Table of elastic constant C13, volume per atom, Poisson's ratio and bulk modulus for crystals of space group P-3m1 that contain platinum

Here we collect 12 crystals of space group P-3m1 that contain platinum. For each, the elastic constant C13, volume per atom, Poisson's ratio and bulk modulus were calculated with PET-OMAD-S, using UPET 0.3.1.

<table>
<tr><th>crystal</th><th>C13 (GPa)</th><th>volume per atom (Å³)</th><th>Poisson's ratio</th><th>bulk modulus (GPa)</th></tr>
<tr><td>Cu3Pt2</td><td>103.2</td><td>14.793</td><td>0.4401</td><td>166.51</td></tr>
<tr><td>PdPtTe2</td><td>89.8</td><td>21.384</td><td>0.4053</td><td>115.21</td></tr>
<tr><td>ZnAl2Pt</td><td>61.4</td><td>17.494</td><td>0.3930</td><td>75.42</td></tr>
<tr><td>ZnPtSn2</td><td>55.7</td><td>20.756</td><td>0.3707</td><td>79.68</td></tr>
<tr><td>AgPtBi2</td><td>58.6</td><td>23.825</td><td>0.3627</td><td>79.11</td></tr>
<tr><td>Ga3Pt2</td><td>111.8</td><td>16.269</td><td>0.3554</td><td>138.73</td></tr>
<tr><td>AgPt</td><td>114.2</td><td>15.656</td><td>0.3504</td><td>181.64</td></tr>
<tr><td>Al2InPt</td><td>49.8</td><td>20.144</td><td>0.3417</td><td>78.30</td></tr>
<tr><td>Cs2PtC2</td><td>10.3</td><td>28.009</td><td>0.3299</td><td>37.98</td></tr>
<tr><td>Rb2PtC2</td><td>9.4</td><td>25.604</td><td>0.3096</td><td>40.28</td></tr>
<tr><td>K2PtC2</td><td>9.2</td><td>23.281</td><td>0.3027</td><td>42.69</td></tr>
<tr><td>Al3Pt2</td><td>94.6</td><td>15.860</td><td>0.2831</td><td>151.55</td></tr>
</table>

There is a general tendency for the bulk modulus to be higher in crystals whose elastic constant C13 is higher. Not every pair follows this. Although ZnAl2Pt has a higher elastic constant C13 than ZnPtSn2 (61.4 GPa against 55.7 GPa), its bulk modulus is lower (75.42 GPa against 79.68 GPa). The mean elastic constant C13 is 9.6 GPa among the 3 crystals that contain carbon and 82.1 GPa among the rest. For K2PtC2 9.2 GPa, Rb2PtC2 9.4 GPa, Cs2PtC2 10.3 GPa, which differ only in one element from the same group, the elastic constant C13 increases from each crystal to the next. Among these crystals, AgPt has the highest elastic constant C13, at 114.2 GPa, and K2PtC2 the lowest elastic constant C13, at 9.2 GPa.